Computed density of states near the Fermi level and mean nearest-neighbour distance for sheets that contain gold

This memo reports the density of states near the Fermi level and mean nearest-neighbour distance of 6 sheets that contain gold. All values were calculated with PBE using GPAW.

```
crystal,DOS within 0.2 eV of the Fermi level (states/eV per atom),mean nearest-neighbour distance (Å)
AuSb,0.754,2.737
Ga3Au3Te2Se4,0.297,2.512
GaAuSeS,0.633,2.473
Ga2Au2TeS3,0.218,2.396
Au2Te2S,0.591,2.730
GaAuTeSe,0.653,2.568
```

Of the crystals in the table, AuSb has the highest density of states near the Fermi level, at 0.754 states/eV per atom, and Ga2Au2TeS3 has the lowest, at 0.218 states/eV per atom. In general, crystals with a higher density of states near the Fermi level also have a larger mean nearest-neighbour distance, although the relation is not strict. This does not hold for GaAuSeS and Ga3Au3Te2Se4. The density of states near the Fermi level is 0.633 states/eV per atom for GaAuSeS and 0.297 states/eV per atom for Ga3Au3Te2Se4, whereas the mean nearest-neighbour distance is 2.473 Å for GaAuSeS and 2.512 Å for Ga3Au3Te2Se4, so that the mean nearest-neighbour distance of GaAuSeS is smaller.